Calculations with PBEsol+DMFT in w2dynamics gave the band gap, maximum lasting d-shell moment and maximum instantaneous d-shell moment of 15 crystals that contain lanthanum shown in the table. Crystal structures were relaxed with PBEsol before these calculations. The DMFT results are for the paramagnetic state at 600 K.

| crystal | band gap (eV) | max. lasting moment of a d shell (μB) | max. instantaneous moment of a d shell (μB) |
|---|---|---|---|
| LaCo2Ge2 (I4/mmm) | 0.00 | 0.266 | 1.434 |
| LaRu2Ge2 (I4/mmm) | 0.00 | 0.072 | 1.466 |
| LaMnPO (P4/nmm) | 0.00 | 1.452 | 2.360 |
| LaMnGe (P4/nmm) | 0.00 | 2.528 | 2.996 |
| LaRh2Ge2 (I4/mmm) | 0.00 | 0.070 | 1.202 |
| La2CuO4 (I4/mmm) | 0.00 | 0.165 | 0.741 |
| LaNiPO (P4/nmm) | 0.00 | 0.052 | 1.007 |
| LaTiAl2O6 (P-3m1) | 0.93 | 0.986 | 1.309 |
| Ba2LaRuO6 (R-3) | 1.36 | 2.396 | 2.707 |
| CaLa2MnO6 (R-3) | 2.19 | 2.951 | 3.151 |
| La2MnCoO6 (R-3) | 2.31 | 2.968 | 3.153 |
| La2MnZnO6 (R-3) | 2.40 | 2.948 | 3.154 |
| La2MgMnO6 (R-3) | 2.56 | 2.913 | 3.120 |
| La2MnNiO6 (R-3) | 2.77 | 2.963 | 3.149 |
| La2MnCdO6 (R-3) | 2.79 | 2.960 | 3.163 |

The data show a general tendency for maximum lasting d-shell moment to increase as band gap increases. LaTiAl2O6 and LaMnGe do not follow this tendency. The band gap of LaTiAl2O6 is larger (0.93 eV vs. 0.00 eV), yet its maximum lasting d-shell moment is smaller than that of LaMnGe (0.986 μB vs. 2.528 μB). Crystals that contain germanium (4 entries) have a mean band gap of 0.00 eV, the others one of 1.57 eV.